Using SevenNet 0.13.0 with SevenNet-0, we computed the change in volume per atom and distance to the site's neighbours of 8 arsenic-doped crystals that contain oxygen. The results are listed in the table.

```
crystal    crystal structure                      defect  change in volume (%)  mean distance to neighbours (Å)
ZnO                 wurtzite  As-doped, cell of 36 atoms                  3.79                            2.332
ScPO4               I4_1/amd  As-doped, cell of 36 atoms                  1.91                            1.702
Li2TaNbO6                 R3  As-doped, cell of 40 atoms                  7.90                            2.692
TiO2                I4_1/amd  As-doped, cell of 30 atoms                  4.50                            2.478
LaYGeO5                   Pc  As-doped, cell of 32 atoms                  4.32                            2.262
Ba2ZrHfO6             P4/mmm  As-doped, cell of 30 atoms                  5.40                            2.565
LaCuSO                P4/nmm  As-doped, cell of 32 atoms                  1.12                            2.410
Mg7ZnO8                 P2/m  As-doped, cell of 32 atoms                  9.55                            2.463
```

Of all the crystals in the table, As-doped Li2TaNbO6 had the largest distance to the site's neighbours (2.692 Å), and As-doped ScPO4 had the smallest distance to the site's neighbours (1.702 Å). Crystals with a larger change in volume per atom tended to have a larger distance to the site's neighbours as well. An exception to this was As-doped LaYGeO5: its change in volume per atom (4.32 %) was larger than that of As-doped LaCuSO (1.12 %), but its distance to the site's neighbours (2.262 Å) was smaller than that of As-doped LaCuSO (2.410 Å). As-doped Mg7ZnO8 and As-doped Ba2ZrHfO6 likewise went against the tendency. In our results As-doped Mg7ZnO8 showed the larger change in volume per atom (9.55 % versus 5.40 %) together with a smaller distance to the site's neighbours (2.463 Å versus 2.565 Å).